Consider 7 crystals with the cubic perovskite structure that contain fluorine. For each of them, band gap, Poisson's ratio and shear modulus were calculated with PBE, using GPAW 26.7.0, and the results are collected in the table.

```
crystal,band gap (eV),Poisson's ratio,shear modulus (GPa)
RbVF3,1.67,0.2808,34.76
RbCdF3,3.10,0.3195,22.12
KMnF3,2.37,0.3170,26.30
RbMnF3,2.70,0.3173,25.78
CsSrF3,6.21,0.2860,19.36
RbNiF3,1.47,0.2728,39.60
CsPbF3,2.87,0.3224,15.69
```

At the top of the range stands CsPbF3, with a Poisson's ratio of 0.3224. At the bottom stands RbNiF3, with 0.2728. Poisson's ratio and shear modulus tend to move in opposite directions here, a higher Poisson's ratio mostly coming with a lower shear modulus. Compare RbMnF3 with CsSrF3. With 0.3173 against 0.2860, RbMnF3 has the higher Poisson's ratio, and still its shear modulus is higher: 25.78 GPa against 19.36 GPa.